The table below lists the elastic constant C13, elastic constant C12 and mean nearest-neighbour distance of 15 crystals of space group R-3m, as calculated with PET-OMat-S in UPET 0.3.1.

| crystal | C13 (GPa) | C12 (GPa) | mean nearest-neighbour distance (Å) |
|---|---|---|---|
| ZrTi4N5 | 180.02 | 157 | 2.150 |
| Zr2Nb2MoC5 | 172.41 | 150 | 2.262 |
| Ta2Nb2WB5 | 168.75 | 131 | 2.285 |
| Zr2BC | 124.01 | 124 | 2.378 |
| MnFe2Ni12Pt | 96.79 | 122 | 2.505 |
| Sc4InN5 | 88.23 | 100 | 2.268 |
| CrFeCu4Ge2 | 77.33 | 106 | 2.538 |
| Al5Ni2 | 64.32 | 90 | 2.519 |
| AuSbS2 | 53.06 | 77 | 2.749 |
| Ga4As3 | 48.57 | 48 | 2.645 |
| LiY3Mg2Pd2 | 43.90 | 45 | 2.883 |
| NbSnH4 | 35.84 | 93 | 2.003 |
| Mn4GeTe5 | 31.22 | 24 | 2.907 |
| KAsS2 | 26.45 | 21 | 2.766 |
| Li4InAgSi2 | 15.81 | 31 | 2.664 |

For most pairs of crystals in the table, the one with the larger mean nearest-neighbour distance has the lower elastic constant C12. One departure from this pattern concerns Ta2Nb2WB5 and NbSnH4. The mean nearest-neighbour distance of Ta2Nb2WB5 is larger (2.285 Å against 2.003 Å), while its elastic constant C12 is higher (131 GPa against 93 GPa). A further exception is Zr2BC, whose mean nearest-neighbour distance is larger than that of Sc4InN5 (2.378 Å against 2.268 Å), yet whose elastic constant C12, at 124 GPa, is higher than the 100 GPa found for Sc4InN5.